### Record of defect formation energy, outward shift of the neighbours and maximum shift of a host atom for tin vacancies

Calculated values of defect formation energy, outward shift of the neighbours and maximum shift of a host atom for 8 tin vacancies are given below. All runs used PET-OMat-S in UPET.

| crystal | crystal structure | defect | defect formation energy (eV) | mean outward shift of neighbours (Å) | max. shift of a host atom (Å) |
|---|---|---|---|---|---|
| Si2Sn | P3m1 | Sn vacancy (site 1 of 4), cell of 35 atoms | 2.5 | -0.7 | 0.8 |
| InPdSn | P3m1 | Sn vacancy, cell of 26 atoms | 0.6 | -0.3 | 0.9 |
| Cu5AgSn2 | Pmm2 | Sn vacancy (site 2 of 2), cell of 31 atoms | 1.5 | -0.1 | 0.1 |
| NiCu5Sn2 | Pmm2 | Sn vacancy (site 1 of 2), cell of 31 atoms | 1.8 | -0.1 | 0.2 |
| Nb6InSn | Pm-3 | Sn vacancy, cell of 31 atoms | 3.9 | -0.1 | 0.1 |
| Mg6HgSn | P4/mmm | Sn vacancy, cell of 31 atoms | 1.3 | 0.0 | 0.0 |
| SnPb2Se3 | P-3m1 | Sn vacancy, cell of 23 atoms | 1.4 | 0.0 | 0.1 |
| BaSn2PbO6 | Amm2 | Sn vacancy, cell of 29 atoms | 6.8 | 0.2 | 0.8 |

The defect formation energy ranged from 0.6 eV for the Sn vacancy in InPdSn up to 6.8 eV for the Sn vacancy in BaSn2PbO6. No clear relation between the defect formation energy and the outward shift of the neighbours was seen in this table. Each defect was neutral, and its energy referred to exchange of atoms with the pure elements.